Density, band gap and mean nearest-neighbour distance of crystals that contain nitrogen

Shown below are 11 crystals that contain nitrogen with their density, band gap and mean nearest-neighbour distance. All values were calculated with vdW-DF3-opt2 using Quantum ESPRESSO.

| crystal | structure | density (g/cm³) | band gap (eV) | mean nearest-neighbour distance (Å) |
|---|---|---|---|---|
| ZrSi5N8 | I-4 | 3.8 | 3.3 | 1.77 |
| NbN | WC type | 8.2 | 0.0 | 2.23 |
| AlBPN | P3m1 | 3.0 | 1.3 | 1.77 |
| ScBN2 | P3m1 | 3.4 | 2.0 | 1.69 |
| B2AsN | P-4m2 | 4.8 | 0.0 | 1.78 |
| GaN | wurtzite | 6.0 | 1.8 | 1.95 |
| Ti4CN3 | Cmmm | 5.3 | 0.0 | 2.12 |
| Si3N4 | P6_3/m | 3.1 | 4.3 | 1.74 |
| Zr4CN3 | Cmmm | 7.1 | 0.0 | 2.30 |
| GaN | rock salt | 7.3 | 0.3 | 2.12 |
| AlBSbN | P3m1 | 4.9 | 0.0 | 1.86 |

With 1.77 Å and 1.78 Å, ZrSi5N8 and B2AsN are nearly matched in mean nearest-neighbour distance. In band gap, however, they differ clearly: 3.3 eV for ZrSi5N8 and 0.0 eV for B2AsN. The mean nearest-neighbour distance and the band gap broadly move in opposite directions: where the mean nearest-neighbour distance is larger, the band gap is mostly smaller. The trend does not hold everywhere. Compared with B2AsN, GaN (rock salt) has a larger mean nearest-neighbour distance (2.12 Å against 1.78 Å), but its band gap is larger (0.3 eV against 0.0 eV).